### Table of surface energy, mean nearest-neighbour distance, minimum direct gap and electron affinity for films with (11-20) faces

Here we collect 7 films with (11-20) faces. For each, the surface energy, mean nearest-neighbour distance, minimum direct gap and electron affinity were calculated with HSE06, using VASP.

```
crystal           crystal structure   film  surface energy (J/m²)  mean nearest-neighbour distance (Å)  minimum direct gap (eV)  electron affinity (eV)
AlBPN(11-20)                   P3m1  9.5 Å                   1.38                               1.7119                     2.45                     3.1
SrGeTeO6(11-20)                P312  7.6 Å                   1.22                               1.8988                     3.48                     4.4
GaSiO3(11-20)                 P-31m  7.0 Å                   1.18                               1.7440                     4.68                     3.5
SrZn2P2(11-20)                P-3m1  4.0 Å                   0.67                               2.4810                     2.19                     2.3
KZnP(11-20)                P6_3/mmc  8.1 Å                   0.53                               2.5669                     2.07                     2.1
Ga4CdSb4S(11-20)                R3m  6.4 Å                   0.51                               2.5615                     1.07                     4.3
ZnAlAsSe(11-20)                 R3m  4.0 Å                   0.47                               2.3824                     3.36                     3.0
```

KZnP(11-20) has the largest mean nearest-neighbour distance of the table, 2.5669 Å. At the other end is AlBPN(11-20), with 1.7119 Å. There is a general tendency for the minimum direct gap to be smaller in crystals whose mean nearest-neighbour distance is larger.

Compare SrGeTeO6(11-20) with AlBPN(11-20). Although the mean nearest-neighbour distance of SrGeTeO6(11-20) (1.8988 Å) is larger than that of AlBPN(11-20) (1.7119 Å), the minimum direct gap of SrGeTeO6(11-20) (3.48 eV) is larger than that of AlBPN(11-20) (2.45 eV). The mean nearest-neighbour distance of AlBPN(11-20) (1.7119 Å) is close to that of GaSiO3(11-20) (1.7440 Å). Their minimum direct gap, however, is quite different, 2.45 eV for AlBPN(11-20) and 4.68 eV for GaSiO3(11-20).